Crystals of space group P4/mmm: mean nearest-neighbour distance and density

We calculated the mean nearest-neighbour distance and density of 9 crystals of space group P4/mmm with CHGNet 0.3.0, using the chgnet package, and collected the results in the table. The mean atomic mass is not a calculated result. It follows directly from the formula.

| crystal | mean nearest-neighbour distance (Å) | mean atomic mass (u) | density (g/cm³) |
|---|---|---|---|
| TaCo6W | 2.542 | 89.80 | 12.6 |
| ScPb2BiO6 | 2.231 | 76.43 | 8.5 |
| Ba2TaBiO6 | 2.273 | 76.06 | 7.7 |
| Ni3Pd | 2.515 | 70.62 | 9.8 |
| SrCaHf2O6 | 2.231 | 58.07 | 6.9 |
| MnNi | 2.525 | 56.82 | 7.6 |
| NaInO | 2.306 | 51.27 | 4.8 |
| KRuSn2O6 | 2.173 | 47.36 | 5.9 |
| NbO2F | 1.986 | 35.98 | 3.8 |

The largest mean nearest-neighbour distance in the table belongs to TaCo6W (2.542 Å), the smallest to NbO2F (1.986 Å). There is a clear tendency in the table. Crystals whose density is higher usually have a mean nearest-neighbour distance that is larger. Not every pair follows this. For ScPb2BiO6 and NaInO the density is 8.5 g/cm³ and 4.8 g/cm³, and the mean nearest-neighbour distance is 2.231 Å and 2.306 Å, so ScPb2BiO6 has the higher density but the smaller mean nearest-neighbour distance.